Calculations with r2SCAN+SOC in the unnamed plane-wave code give the density of states near the Fermi level, work function, mean nearest-neighbour distance and surface energy of the 9 films with (110) faces listed here.

| crystal | crystal structure | film | DOS within 0.2 eV of the Fermi level (states/eV per atom) | work function (eV) | mean nearest-neighbour distance (Å) | surface energy (J/m²) |
|---|---|---|---|---|---|---|
| TaVC2(110) | P4/mmm | 4.3 Å | 0.5 | 3.514 | 2.057 | 1.69 |
| TaMoN(110) | P4/nmm | 4.3 Å | 0.5 | 3.801 | 2.156 | 2.42 |
| TiRu2Si(110) | Heusler | 6.3 Å | 0.6 | 4.406 | 2.524 | 2.69 |
| VRu(110) | CsCl type | 16.8 Å | 1.3 | 4.647 | 2.529 | 2.44 |
| TaAlCu2(110) | P4/mmm | 10.1 Å | 0.6 | 4.433 | 2.543 | 1.99 |
| InAs(110) | rock salt | 16.0 Å | 0.5 | 4.746 | 2.774 | 0.59 |
| La2BiTe(110) | I4_1/amd | 9.2 Å | 0.6 | 3.048 | 3.211 | 0.85 |
| PbBi(110) | P4/mmm | 15.0 Å | 0.6 | 3.991 | 3.351 | 0.30 |
| Ra(110) | bcc | 17.9 Å | 1.1 | 2.344 | 4.510 | 0.28 |

The mean nearest-neighbour distance and the surface energy broadly move in opposite directions: where the mean nearest-neighbour distance is larger, the surface energy is mostly lower. VRu(110) and TaVC2(110) go against this tendency. The mean nearest-neighbour distance of VRu(110) is larger (2.529 Å against 2.057 Å), while its surface energy is higher: 2.44 J/m² against 1.69 J/m². The mean nearest-neighbour distance ranges from 2.057 Å for TaVC2(110) to 4.510 Å for Ra(110).